Calculations with PBEsol in Quantum ESPRESSO 7.5 supplied the density of states near the Fermi level and formation energy shown for the 9 crystals of space group P4/mmm in this table. Unlike the other columns, the mean atomic mass comes from the formula alone and not from the calculations.

| crystal | mean atomic mass (u) | DOS within 0.2 eV of the Fermi level (states/eV per atom) | formation energy (eV/atom) |
|---|---|---|---|
| TaCu2Ir | 125.07 | 0.92 | -0.04 |
| HfTi | 113.18 | 1.64 | 0.09 |
| Al3Cu2Ir | 66.71 | 0.35 | -0.44 |
| TiNb2Al | 65.17 | 1.02 | -0.12 |
| MnFeNi5Pd | 63.83 | 0.72 | -0.07 |
| Ba2ZrNbO6 | 55.48 | 0.22 | -3.16 |
| Al3GaNi4 | 48.18 | 0.42 | -0.60 |
| ZnCdCu2O4 | 46.11 | 0.49 | -0.72 |
| NbVN2 | 42.97 | 0.71 | -1.16 |

Crystals with a higher formation energy tend to have a higher density of states near the Fermi level as well, though the trend is not strict. Among the crystals that break the pattern are Al3Cu2Ir and NbVN2, where a higher formation energy for Al3Cu2Ir (-0.44 eV/atom against -1.16 eV/atom) goes with a lower density of states near the Fermi level (0.35 states/eV per atom against 0.71 states/eV per atom). Of the crystals in the table, HfTi has the highest density of states near the Fermi level, at 1.64 states/eV per atom, and Ba2ZrNbO6 has the lowest, at 0.22 states/eV per atom.